**Calculated change in volume per atom and distance to the site's neighbours of mercury-doped crystals**

The table lists the change in volume per atom and distance to the site's neighbours of 19 mercury-doped crystals, calculated with r2SCAN in the unnamed plane-wave code.

| crystal | crystal structure | defect | change in volume (%) | mean distance to neighbours (Å) |
|---|---|---|---|---|
| Li2O | antifluorite | Hg-doped, cell of 48 atoms | 6.58 | 2.36 |
| LiNbO3 | R-3 | Hg-doped, cell of 40 atoms | 5.19 | 2.45 |
| ZnMoO4 | P2/c | Hg-doped, cell of 24 atoms | 5.08 | 2.29 |
| CaAl2O4 | P2_1/m | Hg-doped, cell of 56 atoms | 3.23 | 2.15 |
| GaF3 | R-3c | Hg-doped, cell of 32 atoms | 3.01 | 2.15 |
| SiB3 | Imma | Hg-doped, cell of 64 atoms | 2.92 | 2.23 |
| LiTaO3 | R3c | Hg-doped, cell of 70 atoms | 2.68 | 2.56 |
| ThAl4C4 | I4/m | Hg-doped, cell of 27 atoms | 2.61 | 2.32 |
| Al2O3 | R-3c | Hg-doped, cell of 70 atoms | 2.21 | 2.19 |
| ZnAg2I4 | Pmn2_1 | Hg-doped, cell of 28 atoms | 1.23 | 2.83 |
| ZnTe | wurtzite | Hg-doped, cell of 36 atoms | 1.22 | 2.81 |
| GaCdSbS | R3m | Hg-doped, cell of 28 atoms | 1.16 | 2.70 |
| Ga2S3 | Cc | Hg-doped, cell of 40 atoms | 0.96 | 2.53 |
| AlInP2 | P3m1 | Hg-doped, cell of 36 atoms | 0.95 | 2.56 |
| Al2Os | I4/mmm | Hg-doped, −1.6% biaxial strain in the (001) plane, cell of 48 atoms | 0.81 | 2.85 |
| MgS | P6_3mc | Hg-doped, cell of 48 atoms | 0.56 | 2.56 |
| CdTe | wurtzite | Hg-doped, cell of 36 atoms | 0.04 | 2.85 |
| Nb3In | Pm-3n | Hg-doped, cell of 32 atoms | -0.20 | 2.97 |
| InAgSe2 | R-3m | Hg-doped, cell of 28 atoms | -0.28 | 2.86 |

Hg-doped Li2O has the largest change in volume per atom in the table (6.58 %) and Hg-doped InAgSe2 the smallest (-0.28 %). The change in volume per atom tends to fall as the distance to the site's neighbours rises. The tendency does not hold for Hg-doped LiNbO3 and Hg-doped Al2O3. Although Hg-doped LiNbO3 has the larger distance to the site's neighbours of the two (2.45 Å, 2.19 Å), its change in volume per atom of 5.19 % is larger than the 2.21 % of Hg-doped Al2O3.